The mean nearest-neighbour distance and maximum zone-centre phonon frequency without LO shift listed here for 6 crystals that contain oxygen are calculated values. We obtained them with LDA+U in VASP 6.6.1.

| crystal | structure | mean nearest-neighbour distance (Å) | max. phonon at Γ, no LO shift (cm⁻¹) |
|---|---|---|---|
| BaSnO3 | cubic perovskite | 2.2227 | 637 |
| BaPbO3 | cubic perovskite | 2.3162 | 626 |
| CaMgO2 | R-3m | 2.1926 | 528 |
| BaZrO3 | cubic perovskite | 2.2527 | 524 |
| MgGeO2 | R-3m | 2.1663 | 502 |
| BaTiO3 | cubic perovskite | 2.1496 | 502 |

Across the table, a larger mean nearest-neighbour distance tends to go with a higher maximum zone-centre phonon frequency without LO shift. BaPbO3 and BaSnO3 go against this tendency. BaPbO3 has the larger mean nearest-neighbour distance of the two (2.3162 Å against 2.2227 Å), yet its maximum zone-centre phonon frequency without LO shift (626 cm⁻¹) is lower than that of BaSnO3 (637 cm⁻¹).